## Results for crystals of two elements: band gap and effective electron mass

Listed below are 6 crystals of two elements together with their band gap and effective electron mass, as obtained from calculations with LDA in SIESTA 5.4.2. Prior to these calculations, the structures had been relaxed with rVV10.

```
crystal          band gap (eV)  electron mass (mₑ)
MgO (rock salt)           4.36                0.33
GeO (Cmce)                1.71                0.38
MoS2 (P6_3/mmc)           0.83                0.67
BN (P6_3/mmc)             3.39                0.52
PbO (P4/nmm)              1.49                0.25
SnO (Cmce)                1.27                0.29
```

No clear relation between effective electron mass and band gap can be seen in this table.

With LDA, calculated band gaps tend to be smaller than the measured values.